# Formation energy, mean nearest-neighbour distance and band gap in a set of crystals of space group I-4

Here we look at 10 crystals of space group I-4. Their formation energy, mean nearest-neighbour distance and band gap were calculated with revPBE in SIESTA 5.4.2 and are given in the table. Unlike the other columns, the mean atomic mass is not calculated here but taken from the formula.

```
crystal    formation energy (eV/atom)  mean atomic mass (u)  mean nearest-neighbour distance (Å)  band gap (eV)
Cu2ZnSnS4                     −0.4153                 54.93                               2.3816           0.15
In2CdSe4                      −0.6235                 93.99                               2.6864           1.04
ZrZnCu2S4                     −0.7842                 51.49                               2.3816           1.14
GaInCdSe4                     −0.6422                 87.55                               2.5583           1.17
Ga2CdSe4                      −0.6583                 81.11                               2.5301           1.37
SnCO4                         −1.0067                 32.45                               1.5177           2.44
GeSnO4                        −1.2239                 42.56                               1.8346           2.55
SnSiO4                        −1.8093                 35.13                               1.7127           3.04
Si5GeN8                       −0.7758                 23.22                               1.7673           3.45
ZrHfGe2O8                     −2.4487                 45.25                               1.8788           3.63
```

On the whole, the mean atomic mass goes up with the mean nearest-neighbour distance: where the mean nearest-neighbour distance is larger, the mean atomic mass tends to be higher too. Si5GeN8 and SnCO4 go against this. Although Si5GeN8 has the larger mean nearest-neighbour distance of the two, 1.7673 Å against 1.5177 Å, its mean atomic mass is lower, 23.22 u against 32.45 u. In2CdSe4 has the largest mean nearest-neighbour distance here, 2.6864 Å, while SnCO4 has the smallest mean nearest-neighbour distance, 1.5177 Å.

It is well known that revPBE usually underestimates band gaps compared with measurement. A calculation of this type does not establish that a crystal can be made, and some of the crystals considered here exist only on paper.